Results on band gaps for crystals that contain sulfur

Calculations with PBEsol in FLEUR have now been completed for 9 crystals that contain sulfur, and the table presents the resulting band gaps. The mean atomic mass listed in the table is not a result of the calculations but follows directly from the chemical formula.

```
crystal	band gap (eV)	mean atomic mass (u)
Ge4PbS5 (I4/mmm)	0.00	65.8
InAsS2 (P-6m2)	0.00	63.5
GaAgTeS (R3m)	0.00	84.3
Sn2PbS3 (P-3m1)	0.00	90.1
ZnHgS2 (R3m)	0.35	82.5
ZrS2 (P4_2/nmc)	0.70	51.8
Mg4TeSe2S (P2/m)	0.85	51.9
MgCd2S3 (P3m1)	1.49	57.6
Mg2SeS (P-4m2)	2.71	39.9
```

The 3 crystals that contain magnesium have a mean band gap of 1.68 eV, compared with 0.17 eV for the others. A higher mean atomic mass is, for the most part, accompanied by a smaller band gap. One departure from the trend concerns ZnHgS2 and InAsS2. With a mean atomic mass of 82.5 u, ZnHgS2 lies above InAsS2 at 63.5 u, but its band gap, 0.35 eV, is larger than that of InAsS2, 0.00 eV.